**Band gap, elastic constant C11 and Young's modulus across a set of crystals of three elements**

The table summarizes r2SCAN results from GPAW for the band gap, elastic constant C11 and Young's modulus of 8 crystals of three elements. The mean atomic mass is not a calculated result but follows directly from the chemical formula.

```
crystal          structure  band gap (eV)  C11 (GPa)  mean atomic mass (u)  Young's modulus (GPa)
BaTiSe3   cubic perovskite            0.0     103.88                 84.42                  79.22
K2BaS2               P-3m1            3.2      48.74                 55.93                  35.89
LiCdBi        half-Heusler            0.0      56.46                109.44                  51.01
Rb2SnCl6             Fm-3m            3.1      22.90                 55.82                  20.79
NbCu3Se4             I-42m            0.3      87.07                 74.93                  44.88
BeSiAs2              I-42d            1.3     146.98                 46.74                 152.27
Rb2PbCl6             Fm-3m            1.6      21.83                 65.65                  19.44
Hf3TaC4              Pm-3m            0.0     571.60                 95.56                 502.91
```

Looking down the table, the crystals with a higher elastic constant C11 mostly show a higher Young's modulus as well. Not every crystal follows this pattern. Compare NbCu3Se4 and LiCdBi, whose elastic constant C11 values are 87.07 GPa and 56.46 GPa, respectively. Although the elastic constant C11 of NbCu3Se4 is higher, its Young's modulus (44.88 GPa) is lower than that of LiCdBi (51.01 GPa).